**Calculated lattice parameter a and effective electron mass of crystals of space group P-6**

Listed are 9 crystals of space group P-6 with their lattice parameter a and effective electron mass, as calculated by PBE in VASP.

```
crystal     a (Å)  electron mass (mₑ)
Ge3Sn3P6N2   9.95               0.161
Hf3Ge3N8     8.58               0.328
Ge3Sn3N8     8.51               0.146
Hf3Si3N8     8.36               0.425
Ti3Si3N8     8.08               1.227
Si3Ge3N8     7.89               0.361
BaHgPbSe3    7.62               0.677
Ba2ZnS3      7.43               0.567
BaSrH3NO6    6.89               3.129
```

The effective electron mass and the lattice parameter a tend to move in opposite directions, a larger effective electron mass usually being accompanied by a smaller lattice parameter a. An exception is seen for Ti3Si3N8 and Ba2ZnS3: Ti3Si3N8 has the larger effective electron mass of the two (1.227 mₑ against 0.567 mₑ), yet its lattice parameter a is larger (8.08 Å against 7.43 Å). If the table is divided, the 3 crystals that contain barium give a mean effective electron mass of 1.458 mₑ, and the others give 0.441 mₑ.